### Calculated band gap and bulk modulus of crystals with the antifluorite structure

For 6 crystals with the antifluorite structure, the band gap and bulk modulus given below were obtained from HSE06+D3(BJ) calculations carried out in the unnamed plane-wave code. The mean atomic mass is not a result of the calculations but follows directly from the chemical formula.

```
crystal  band gap (eV)  bulk modulus (GPa)  mean atomic mass (u)
Na2O               3.8                  61                    21
Li2Te              3.0                  33                    47
Li2O               6.8                 101                    10
Rb2S               3.1                  20                    68
K2S                3.5                  23                    37
Na2S               3.8                  36                    26
```

Among these crystals, Li2O has the largest band gap (6.8 eV) and Li2Te the smallest band gap (3.0 eV). A higher mean atomic mass is, for most entries, accompanied by a smaller band gap. The trend does not hold for Rb2S and Li2Te. Although the mean atomic mass of Rb2S, 68 u, is higher than that of Li2Te, 47 u, the band gap of Rb2S (3.1 eV) is larger than that of Li2Te (3.0 eV). In the series Na2S 3.8 eV, K2S 3.5 eV, Rb2S 3.1 eV, in which a single element is replaced by those below it in the same group, the band gap decreases at every step.